Crystals of space group Imma: shear modulus and volume per atom

This table covers 18 crystals of space group Imma. Its columns give the shear modulus and volume per atom, computed with SevenNet-0 using SevenNet.

| crystal | shear modulus (GPa) | volume per atom (Å³) |
|---|---|---|
| TiSnSe4 | 11.5 | 25.619 |
| YMgIr | 21.2 | 20.153 |
| HfTaW | 38.1 | 19.346 |
| ZrHfMn | 23.0 | 18.457 |
| LiCuAg | 21.6 | 16.890 |
| HfCrW | 45.3 | 16.809 |
| BaPbO3 | 29.2 | 16.522 |
| HfMnW | 37.7 | 16.488 |
| TiTaAl4 | 25.0 | 16.118 |
| HfNiMo | 39.5 | 16.079 |
| LiCuPt | 39.0 | 15.365 |
| ZnCdSnO4 | 43.9 | 13.395 |
| AlInCdO4 | 50.9 | 12.577 |
| Na2AlNiF7 | 33.1 | 12.249 |
| MgZnSnO4 | 48.8 | 12.178 |
| ScZnGaO4 | 60.3 | 11.560 |
| ZnCdSiO4 | 58.9 | 11.412 |
| YAlO3 | 86.6 | 10.438 |

In the table, YAlO3 has the highest shear modulus. That value is 86.6 GPa. At the other end sits TiSnSe4, with 11.5 GPa. Now compare the volume per atom with the shear modulus. Crystals whose volume per atom is larger mostly have a lower shear modulus. This is a tendency, not a strict rule. Compare HfCrW with Na2AlNiF7. The volume per atom is 16.809 Å³ for HfCrW and 12.249 Å³ for Na2AlNiF7. The shear modulus is 45.3 GPa for HfCrW and 33.1 GPa for Na2AlNiF7. So here the trend breaks, since the shear modulus of HfCrW is higher. HfTaW and TiTaAl4 are another case. Compare the volume per atom first: 19.346 Å³ for HfTaW and 16.118 Å³ for TiTaAl4. So HfTaW has the larger volume per atom. Now the shear modulus: 38.1 GPa for HfTaW and 25.0 GPa for TiTaAl4. So the shear modulus of HfTaW is higher, which goes against the tendency. Now split the table. 7 crystals contain oxygen. Their mean shear modulus is 54.1 GPa. The others average 30.5 GPa.